**Data for crystals that contain ruthenium: calculated density and formation energy**

The following data cover 9 crystals that contain ruthenium. For each, the table gives the density and formation energy, calculated with SevenNet-0 in SevenNet.

| crystal | structure | density (g/cm³) | formation energy (eV/atom) |
|---|---|---|---|
| Al4NiIr2Ru | R-3m | 10.063 | −0.8625 |
| NbRu | R-3m | 9.897 | −0.0531 |
| Co6Cu5Ru3 | P3m1 | 9.598 | 0.1352 |
| RuPbO3 | I4/mcm | 9.280 | −0.9811 |
| Ru2SnPb3O9 | P4/mmm | 9.072 | −1.0804 |
| Ce2AlRuO6 | P4/mmm | 7.267 | −2.5593 |
| Al4Co3Ru | P4/mmm | 6.572 | −0.6607 |
| BaSr2Ru3O9 | P4/mmm | 6.526 | −1.7648 |
| SrRuO3 | I4/mcm | 6.266 | −1.7961 |

- The formation energy and the density tend to go together here. Where the formation energy is higher, the density is mostly higher as well.
- Compare Co6Cu5Ru3 with Al4NiIr2Ru: the formation energy of Co6Cu5Ru3 is higher (0.1352 eV/atom against −0.8625 eV/atom), while its density is lower (9.598 g/cm³ against 10.063 g/cm³). This runs against the tendency.
- Comparing Al4Co3Ru with RuPbO3 gives one more exception: Al4Co3Ru has a higher formation energy, −0.6607 eV/atom against −0.9811 eV/atom, yet a lower density, 6.572 g/cm³ against 9.280 g/cm³.
- Of the crystals listed, 5 contain oxygen. Their mean density is 7.682 g/cm³, while that of the others is 9.033 g/cm³.